# Calculated mean nearest-neighbour distance and surface energy of films with (010) faces

We calculated the mean nearest-neighbour distance and surface energy for 8 films with (010) faces using PET-OMat-S in UPET, and the results are gathered in the table.

| crystal | crystal structure | film | mean nearest-neighbour distance (Å) | surface energy (J/m²) |
|---|---|---|---|---|
| Nb2WCN2(010) | Amm2 | 8.9 Å | 2.16 | 2.77 |
| InSn(010) | C2/m | 11.3 Å | 3.05 | 0.29 |
| MgScGe2(010) | Amm2 | 4.0 Å | 2.64 | 1.04 |
| ZrHfSi2(010) | Pmc2_1 | 5.2 Å | 2.57 | 2.15 |
| GaIn5As6(010) | Cm | 13.0 Å | 2.60 | 0.45 |
| Al6CoIr5(010) | Cmmm | 19.1 Å | 2.54 | 1.75 |
| Si2N2O(010) | Cmc2_1 | 8.3 Å | 1.65 | 2.06 |
| Al3Ni(010) | Pnma | 3.7 Å | 2.42 | 1.55 |

Looking down the table, you will see that a smaller mean nearest-neighbour distance mostly comes with a higher surface energy, although not in every case. ZrHfSi2(010) runs against this trend. Its surface energy is higher than that of Al3Ni(010) (2.15 J/m² against 1.55 J/m²), yet its mean nearest-neighbour distance is larger (2.57 Å against 2.42 Å). At 3.05 Å, InSn(010) tops the table in mean nearest-neighbour distance, while Si2N2O(010) sits at the bottom with 1.65 Å.